I computed the band gaps for 11 crystals that contain phosphorus with SCAN, using VASP, and collect the results in the following table. All structures were first relaxed with r2SCAN, and I used them as they were. The column of mean atomic mass needs no calculation, since the formula determines it.

| crystal | structure | mean atomic mass (u) | band gap (eV) |
|---|---|---|---|
| In3SbAsP | Pm | 95.35 | 0.000 |
| Zn3TlAs2P | P-6m2 | 83.05 | 0.000 |
| LiCo6P4 | P-6m2 | 44.04 | 0.000 |
| Al6Sb2P3N | P3m1 | 42.70 | 0.000 |
| ScP2S4I | P4/mmm | 45.26 | 0.000 |
| Ga6Sb2AsP3 | Pm | 69.14 | 0.320 |
| Al8Sb3As3P2 | P3m1 | 54.24 | 0.516 |
| AlB3P2N2 | Imm2 | 18.67 | 1.160 |
| B6PN5 | Cm | 13.82 | 1.667 |
| P3N5 | Imm2 | 20.37 | 3.180 |
| InPO4 | Pnma | 34.96 | 3.640 |

I average the band gap separately: 0.209 eV for the 4 crystals that contain antimony, and 1.378 eV for the rest. Crystals with a larger band gap mostly have a lower mean atomic mass. I note an exception in Ga6Sb2AsP3 and LiCo6P4: Ga6Sb2AsP3 has the larger band gap (0.320 eV, against 0.000 eV for LiCo6P4), while its mean atomic mass of 69.14 u is higher than the 44.04 u of LiCo6P4.